The table lists the mean nearest-neighbour distance and density of 8 crystals that contain titanium, calculated with PET-OMat-S in UPET.

| crystal | structure | mean nearest-neighbour distance (Å) | density (g/cm³) |
|---|---|---|---|
| YZrHfTi | Cm | 3.0293 | 7.2 |
| TiTa2CrW2 | C2/m | 2.6950 | 14.0 |
| ZrTi2TaSi4 | Cmmm | 2.6300 | 6.2 |
| TiTa2Si3Ge3 | C2 | 2.6193 | 8.5 |
| TiAl2Ni | Pmn2_1 | 2.6008 | 4.7 |
| Ba4Ti3O10 | Cmce | 2.1453 | 5.8 |
| BaHfTi2O6 | R32 | 2.0400 | 6.7 |
| TiSi5C6 | P3m1 | 1.9067 | 3.3 |

A higher density generally goes with a larger mean nearest-neighbour distance in this set. The tendency does not hold for BaHfTi2O6 relative to TiAl2Ni: with 6.7 g/cm³ against 4.7 g/cm³, BaHfTi2O6 has the higher density, but its mean nearest-neighbour distance of 2.0400 Å is smaller than that of TiAl2Ni, 2.6008 Å. The mean density is 9.6 g/cm³ among the 3 crystals that contain tantalum and 5.5 g/cm³ among the remainder.